## Computed gap between filled and empty levels and maximum atomic spin moment for point defects in crystals that contain magnesium

Take 7 point defects in crystals that contain magnesium. Their gap between filled and empty levels and maximum atomic spin moment, as listed below, were obtained from PBE0 calculations in VASP. One point on the geometry. The structures come from an earlier relaxation with PBE.

| crystal | crystal structure | defect | gap between filled and empty levels (eV) | max. spin moment of an atom (μB) |
|---|---|---|---|---|
| Mg2Zn2CdO5 | R3m | Mg vacancy (site 1 of 2), cell of 29 atoms | 0.0 | 0.550 |
| ScAlMgO4 | R3m | Ti-doped, +0.5% biaxial strain in the (0001) plane, cell of 28 atoms | 0.0 | 0.866 |
| MgO | rock salt | As-doped, cell of 54 atoms | 0.0 | 0.361 |
| MgTe | wurtzite | Mg vacancy, cell of 35 atoms | 0.9 | 0.298 |
| MgNiO2 | R-3m | Mg vacancy, cell of 27 atoms | 0.9 | 1.702 |
| MgScGaO4 | R3m | Mg-on-Ga antisite, cell of 28 atoms | 1.2 | 0.483 |
| MgZnO2 | P-6m2 | N-doped, cell of 32 atoms | 2.1 | 0.389 |

Does the maximum atomic spin moment follow the gap between filled and empty levels? In this table, not in any clear way. In the table, the Mg vacancy in MgNiO2 has the largest maximum atomic spin moment. That value is 1.702 μB. At the other end sits the Mg vacancy in MgTe, with 0.298 μB.